This entry collects calculated values of the work function, maximum atomic spin moment and density of states near the Fermi level for 11 films with (010) faces. All calculations were carried out in VASP 6.6.1 at the PBEsol level.

| crystal | crystal structure | film | work function (eV) | max. spin moment of an atom (μB) | DOS within 0.2 eV of the Fermi level (states/eV per atom) |
|---|---|---|---|---|---|
| Co4Rh(010) | Immm | 5.2 Å | 4.850 | 1.86 | 1.67 |
| FeCo2Ru(010) | – | 8 Å, Ru at the surface | 5.171 | 2.55 | 1.33 |
| Co2Ge(010) | Pnma | 7.6 Å | 4.833 | 1.30 | 1.11 |
| Fe5CoNi2(010) | Cmm2 | 5.8 Å | 4.933 | 2.91 | 1.02 |
| FeCo(010) | Imma | 4.0 Å | 4.832 | 2.75 | 0.93 |
| FeMo(010) | Cmme | 8.3 Å | 4.679 | 2.39 | 0.90 |
| MnCrAs2(010) | – | 12 Å, Cr at the surface | 3.854 | 2.83 | 0.70 |
| TiRuO4(010) | Cmmm | 6.6 Å | 5.622 | 0.63 | 0.69 |
| Co3B2C(010) | – | 11 Å, C at the surface | 4.501 | 0.14 | 0.64 |
| Ti2CrN3(010) | Immm | 8.3 Å | 3.434 | 2.54 | 0.39 |
| TiVO4(010) | Cmmm | 9.8 Å | 5.271 | 1.33 | 0.34 |

The values of the work function and of the density of states near the Fermi level appear largely unrelated in the present selection. Co4Rh(010) and FeCo(010) have nearly the same work function, 4.850 eV and 4.832 eV, yet differ clearly in density of states near the Fermi level, with 1.67 states/eV per atom against 0.93 states/eV per atom.